Results on band gap, formation energy and net spin moment per atom for crystals that contain oxygen

For 19 crystals that contain oxygen, the band gap, formation energy and net spin moment per atom have been calculated with PBE, using VASP. The results are collected in the table below.

```
crystal,band gap (eV),formation energy (eV/atom),net moment per atom (μB)
TiV3O8 (Pmm2),0.0,-2.5255,0.25
TaV3O8 (Cmmm),0.0,-2.5063,0.33
ScMnO3 (R-3c),0.0,-2.4646,0.80
NbV3O8 (Cmmm),0.0,-2.4611,0.33
NdTaZnPbO6 (F-43m),0.0,-2.2220,0.30
Mg2CrO4 (I4/mmm),0.0,-2.0337,0.28
HfNbRu2O8 (C2/m),0.0,-2.0179,0.16
Cr3MoO8 (Pm),0.0,-1.8956,0.61
Al2RuBiO6 (R3),0.0,-1.8393,0.10
ZrFe2PbO6 (R3),0.9,-1.8050,0.00
CrInO3 (Pna2_1),0.5,-1.7184,0.60
Sr2NiIrO6 (I4/m),0.0,-1.6388,0.48
MgZn3CoO5 (Imm2),0.0,-1.4231,0.30
CrPtO2 (C2/m),0.0,-1.3539,0.00
MnSnSbAsO8 (Cm),0.0,-1.2971,0.41
MnZnO2 (I4_1/amd),0.0,-1.2723,1.24
RuSnPb2O6 (P4/mmm),0.0,-1.1191,0.15
FeNiO3 (R32),0.0,-1.0338,0.00
CdNiO2 (Fd-3m),0.0,-0.7466,0.50
```

The data do not show any evident connection between the formation energy and the net spin moment per atom. Taking separately the 3 crystals that contain vanadium, one obtains a mean formation energy of -2.4976 eV/atom. The other crystals give a mean of -1.6176 eV/atom.